Volume per atom and band gap of crystals of three elements

The table below collects the volume per atom and band gap for 14 crystals of three elements, computed with PW91 in SIESTA. The mean atomic mass column isn't a calculated result, since it simply follows from the formula.

```
crystal,mean atomic mass (u),volume per atom (Å³),band gap (eV)
Ni6Si2B (P-62m),46.6,10.41,0.00
LiNbO3 (R3c),29.6,10.94,3.34
TiTaN2 (P-6),64.2,11.06,0.00
ZrTaC2 (Fd-3m),74.0,12.10,0.00
ScAuO2 (R-3m),68.5,14.07,1.71
BaSb2O6 (P-31m),53.0,16.72,2.47
KBrO4 (I4_1/a),30.5,16.99,2.58
LuCdGe (P6_3mc),120.0,21.56,0.00
Zn4HgS5 (R3m),62.2,21.65,0.92
Cd8Se5S3 (C2/m),86.9,22.56,0.00
Cd3SeS2 (P3m1),80.1,27.30,0.74
MgZnTe2 (Pmn2_1),86.2,32.50,1.64
SiGe2Pb3 (P3m1),132.5,33.27,0.00
KSrI3 (P4/mbm),101.5,49.60,3.59
```

On the whole, mean atomic mass and volume per atom go up together, in the sense that crystals whose mean atomic mass is higher mostly have a larger volume per atom. Not every pair fits. With 64.2 u, TiTaN2 has a higher mean atomic mass than KBrO4 (30.5 u), and still its volume per atom of 11.06 Å³ is smaller than that of KBrO4, 16.99 Å³. Of all the crystals here, KSrI3 gives the largest volume per atom, 49.60 Å³, and Ni6Si2B the smallest volume per atom, 10.41 Å³.